### Crystals that contain oxygen and their calculated longitudinal speed of sound, Poisson's ratio and bulk modulus

The table below lists the longitudinal speed of sound, Poisson's ratio and bulk modulus of 8 crystals that contain oxygen, all calculated with BLYP in SIESTA 5.4.2.

| crystal | longitudinal speed of sound (km/s) | Poisson's ratio | bulk modulus (GPa) |
|---|---|---|---|
| TiSiO4 (F-43m) | 8.8 | 0.3894 | 105.70 |
| WO3 (ReO3 type) | 7.6 | 0.2744 | 224.87 |
| WO3 (P6/mmm) | 7.2 | 0.2384 | 171.36 |
| NaTaO3 (cubic perovskite) | 7.2 | 0.2552 | 188.00 |
| KTaO3 (cubic perovskite) | 7.1 | 0.2239 | 176.83 |
| TaAgO3 (cubic perovskite) | 6.1 | 0.3010 | 196.10 |
| HfWO4 (P4/mmm) | 6.0 | 0.3115 | 248.97 |
| LaGa2BiO6 (R3) | 4.9 | 0.2758 | 102.61 |

Of all the crystals in the table, HfWO4 shows the highest bulk modulus (248.97 GPa) and LaGa2BiO6 the lowest (102.61 GPa). No consistent pattern links the Poisson's ratio to the bulk modulus among the crystals listed. WO3 (ReO3 type) and LaGa2BiO6 have nearly the same Poisson's ratio, 0.2744 and 0.2758, but clearly different values of the bulk modulus, 224.87 GPa and 102.61 GPa.